Calculated band gap and density of crystals with the rock-salt structure

For 9 crystals with the rock-salt structure, the table gives band gap and density. The values come from r2SCAN calculations that I run in VASP.

<table>
<tr><th>crystal</th><th>band gap (eV)</th><th>density (g/cm³)</th></tr>
<tr><td>PbO</td><td>0.3</td><td>10.4</td></tr>
<tr><td>CoH</td><td>0.0</td><td>8.0</td></tr>
<tr><td>ZrN</td><td>0.0</td><td>7.2</td></tr>
<tr><td>BeTe</td><td>0.0</td><td>5.9</td></tr>
<tr><td>CuP</td><td>0.0</td><td>5.6</td></tr>
<tr><td>NaF</td><td>7.4</td><td>2.9</td></tr>
<tr><td>KBr</td><td>5.1</td><td>2.7</td></tr>
<tr><td>LiF</td><td>10.5</td><td>2.7</td></tr>
<tr><td>KF</td><td>6.9</td><td>2.6</td></tr>
</table>

With one element going down a group (LiF 10.5 eV, NaF 7.4 eV, KF 6.9 eV), the band gap falls step by step. I see a tendency for the density to be lower in crystals whose band gap is larger. Against this tendency, PbO has a larger band gap than BeTe (0.3 eV against 0.0 eV) and yet a higher density (10.4 g/cm³ against 5.9 g/cm³). The mean band gap is 8.3 eV among the crystals that contain fluorine (there are 3) and 0.9 eV among the others.